## Crystals of the CsCl type, with calculated Drude plasma energy and mean nearest-neighbour distance

This table lists the Drude plasma energy and mean nearest-neighbour distance of 10 crystals of the CsCl type. All values were calculated with LDA in SIESTA.

```
crystal  Drude plasma energy (eV)  mean nearest-neighbour distance (Å)
MgSc                        4.258                               3.0389
ScAg                        5.036                               2.8868
MgAg                        8.742                               2.8096
MgAu                        9.047                               2.7995
NbMo                        8.758                               2.7528
ScCu                        5.359                               2.7306
ZnAu                        9.778                               2.6853
AlRu                        7.975                               2.5603
AlNi                        7.396                               2.4546
AlCo                        4.212                               2.4196
```

Within this set, there is no clear link between Drude plasma energy and mean nearest-neighbour distance. Compare MgSc and AlCo. Their Drude plasma energies, 4.258 eV and 4.212 eV, are close, while their mean nearest-neighbour distances are not: 3.0389 Å for MgSc, 2.4196 Å for AlCo.